Maximum shift of a host atom, outward shift of the neighbours and defect formation energy across point defects in crystals that contain nitrogen

Calculated values of the maximum shift of a host atom, outward shift of the neighbours and defect formation energy are reported here for 10 point defects in crystals that contain nitrogen. All calculations used SevenNet-l3i5+D3(BJ) as implemented in SevenNet 0.13.0.

\begin{tabular}{lrrrrr}
\hline
crystal & crystal structure & defect & max. shift of a host atom (Å) & mean outward shift of neighbours (Å) & defect formation energy (eV) \\
\hline
ScGaInN3 & Imm2 & Ga vacancy, −2.4\% biaxial strain in the (001) plane, cell of 29 atoms & 0.380 & 0.316 & 6.7 \\
NaNO2 & Imm2 & Na vacancy, cell of 31 atoms & 0.364 & 0.179 & 3.3 \\
Si2GeN4 & P2\_1/m & Ge vacancy, cell of 27 atoms & 0.252 & 0.115 & 9.0 \\
Al2Ga5InN8 & I-4m2 & Ga vacancy (site 1 of 2), cell of 31 atoms & 0.214 & 0.151 & 7.6 \\
ZrTiN2O & Cc & N vacancy (site 2 of 2), cell of 29 atoms & 0.212 & 0.137 & 3.2 \\
AlIn5N6 & P3m1 & N vacancy (site 1 of 6), cell of 35 atoms & 0.162 & -0.143 & 1.8 \\
Ge3N4 & P31c & N vacancy (site 4 of 4), cell of 27 atoms & 0.161 & -0.160 & 1.6 \\
Hf3Si3N8 & R3 & N vacancy (next to 3 Si), cell of 27 atoms & 0.119 & -0.022 & 4.4 \\
YSc3In2N6 & Pmm2 & Sc-on-In antisite (site 2 of 2), cell of 24 atoms & 0.046 & -0.039 & -4.6 \\
TaNb2N3 & R32 & Ta-on-Nb antisite, −1\% biaxial strain in the (0001) plane, cell of 24 atoms & 0.020 & -0.018 & -0.2 \\
\hline
\end{tabular}

Crystals with a larger outward shift of the neighbours tend to have a larger maximum shift of a host atom as well. The Ta-on-Nb antisite in TaNb2N3 and the N vacancy in AlIn5N6 run against this tendency. The outward shift of the neighbours of the Ta-on-Nb antisite in TaNb2N3 is larger (-0.018 Å against -0.143 Å), yet its maximum shift of a host atom is smaller (0.020 Å against 0.162 Å). The maximum shift of a host atom ranges from 0.020 Å for the Ta-on-Nb antisite in TaNb2N3 to 0.380 Å for the Ga vacancy in ScGaInN3. The defect energies refer to neutral defects and to atoms exchanged with the pure elements.